# The volume per atom, minimum direct gap and formation energy of some crystals of space group Pmn2_1

We calculated the volume per atom, minimum direct gap and formation energy of 7 crystals of space group Pmn2_1 with PBE. The calculations were run in GPAW. The results are in the table. The mean atomic mass follows from the formula alone. It is not a result of the calculations.

```
crystal    volume per atom (Å³)  minimum direct gap (eV)  mean atomic mass (u)  formation energy (eV/atom)
OsSnTe                    22.30                     0.76                145.51                       0.034
RuTeSe                    20.94                     0.85                102.55                      -0.357
OsSnSe                    20.06                     0.85                129.30                      -0.057
OsSnS                     18.47                     0.89                113.67                      -0.150
In2SeS                    27.29                     1.49                 85.17                      -0.502
TiSnO4                    11.59                     1.76                 38.43                      -2.299
Li2ZnSnS4                 21.90                     1.83                 40.78                      -0.912
```

The volume per atom is largest for In2SeS, at 27.29 Å³. It is smallest for TiSnO4, at 11.59 Å³. The volume per atom does not tell us much about the formation energy in this table. There is no clear pattern.